## Calculated density of states near the Fermi level and formation energy for crystals of space group P3m1 that contain silicon

Here are calculated density of states near the Fermi level and formation energy for 12 crystals of space group P3m1 that contain silicon. The calculations were done with PBEsol in VASP.

```
crystal    DOS within 0.2 eV of the Fermi level (states/eV per atom)  formation energy (eV/atom)
SiSn2C5                                                         0.24                       1.085
TaSiGe2                                                         0.78                       0.626
TaSi2Ge3                                                        0.64                       0.450
SiSn3C2                                                         0.30                       0.417
Si2Ge3C                                                         0.08                       0.341
ZrSi3SnC3                                                       0.29                       0.294
ZrSi2SnC2                                                       0.56                       0.286
Si4GeSnC4                                                       0.16                       0.233
BaSiCO                                                          0.87                       0.164
CoNiWSi6                                                        0.28                      -0.305
CoNiRuSi6                                                       0.35                      -0.472
TiCoNiSi6                                                       0.25                      -0.477
```

Density of states near the Fermi level ranges from 0.08 states/eV per atom for Si2Ge3C up to 0.87 states/eV per atom for BaSiCO. Between density of states near the Fermi level and formation energy there is no clear pattern in this table.